Computed maximum atomic spin moment and density of states near the Fermi level of films with (111) faces

Below you will find 12 films with (111) faces with their maximum atomic spin moment and density of states near the Fermi level, all of them computed with r2SCAN in the unnamed code. The relaxation of the structures was done separately, with PBEsol, before these calculations.

<table>
<tr><th>crystal</th><th>crystal structure</th><th>film</th><th>max. spin moment of an atom (μB)</th><th>DOS within 0.2 eV of the Fermi level (states/eV per atom)</th></tr>
<tr><td>CuRu3(111)</td><td>Cu3Au type</td><td>4.3 Å</td><td>0.50</td><td>0.813</td></tr>
<tr><td>Ni6CuPt(111)</td><td>–</td><td>8 Å, Pt at the surface</td><td>0.80</td><td>0.948</td></tr>
<tr><td>Ni3Cu(111)</td><td>Cu3Au type</td><td>4.0 Å</td><td>0.82</td><td>0.861</td></tr>
<tr><td>Rb2OsBr6(111)</td><td>Fm-3m</td><td>6.0 Å</td><td>1.25</td><td>0.487</td></tr>
<tr><td>Ti2Co3Pt3(111)</td><td>–</td><td>8 Å, Pt at the surface</td><td>1.35</td><td>0.682</td></tr>
<tr><td>Ti2Co3Rh3(111)</td><td>–</td><td>8 Å, Rh at the surface</td><td>1.44</td><td>0.782</td></tr>
<tr><td>MnBe3(111)</td><td>Cu3Au type</td><td>5.6 Å</td><td>2.23</td><td>0.491</td></tr>
<tr><td>Fe6AuPt(111)</td><td>–</td><td>8 Å, Au at the surface</td><td>3.10</td><td>1.048</td></tr>
<tr><td>Fe6PdPt(111)</td><td>–</td><td>8 Å, Pd at the surface</td><td>3.13</td><td>1.079</td></tr>
<tr><td>Fe3Pt(111)</td><td>–</td><td>8 Å, Pt at the surface</td><td>3.15</td><td>1.100</td></tr>
<tr><td>FeNi3(111)</td><td>Cu3Au type</td><td>8.1 Å</td><td>3.19</td><td>0.541</td></tr>
<tr><td>MnPt3(111)</td><td>Cu3Au type</td><td>20.1 Å</td><td>4.19</td><td>0.709</td></tr>
</table>

Knowing the density of states near the Fermi level of one of these crystals doesn't tell you much about its maximum atomic spin moment. The 3 crystals that contain copper have a mean maximum atomic spin moment of 0.71 μB, the others one of 2.56 μB. The smallest maximum atomic spin moment belongs to CuRu3(111), at 0.50 μB. The largest belongs to MnPt3(111), at 4.19 μB.